We collect here the maximum shift of a host atom and defect formation energy of 10 selenium vacancies in crystals that contain sulfur. PBE+D3(BJ) calculations in GPAW 26.7.0 provide every value.

| crystal | crystal structure | defect | max. shift of a host atom (Å) | defect formation energy (eV) |
|---|---|---|---|---|
| SnSeS | P3m1 | Se vacancy (site 2 of 2), cell of 23 atoms | 0.628 | 1.3 |
| Sn2Se3S | C2/m | Se vacancy (site 3 of 3), cell of 23 atoms | 0.607 | 1.4 |
| Al8Se5S3 | P3m1 | Se vacancy (site 5 of 5), cell of 47 atoms | 0.382 | 3.0 |
| Nb2Se3S | P3m1 | Se vacancy (site 1 of 3), cell of 23 atoms | 0.368 | 2.5 |
| Hf2Se3S | P3m1 | Se vacancy (site 1 of 6), cell of 35 atoms | 0.358 | 3.5 |
| In4Se3S | P3m1 | Se vacancy (site 2 of 3), cell of 31 atoms | 0.274 | 2.3 |
| Al4Se3S | P3m1 | Se vacancy (site 3 of 3), cell of 31 atoms | 0.263 | 3.2 |
| Ga2SeS | P-6m2 | Se vacancy, cell of 31 atoms | 0.261 | 2.7 |
| NbW3Se4S4 | Pm | Se vacancy (site 1 of 4), cell of 23 atoms | 0.104 | 3.2 |
| NbMoSe2S2 | P3m1 | Se vacancy (next to 3 Mo), cell of 23 atoms | 0.044 | 3.3 |

A larger maximum shift of a host atom usually goes with a lower defect formation energy, although the trend is not strict. One exception involves the Se vacancy in Al8Se5S3 and the Se vacancy in In4Se3S. Although the Se vacancy in Al8Se5S3 has the larger maximum shift of a host atom, with 0.382 Å against 0.274 Å, its defect formation energy of 3.0 eV is higher than that of the Se vacancy in In4Se3S, 2.3 eV. A mean maximum shift of a host atom of 0.172 Å characterizes the 3 crystals that contain niobium, while the remaining crystals average 0.396 Å. The Se vacancy in NbMoSe2S2 has the smallest maximum shift of a host atom of the set and the Se vacancy in SnSeS the largest, with 0.044 Å and 0.628 Å. Each defect is neutral, and its energy counts atoms as exchanged with the pure elements.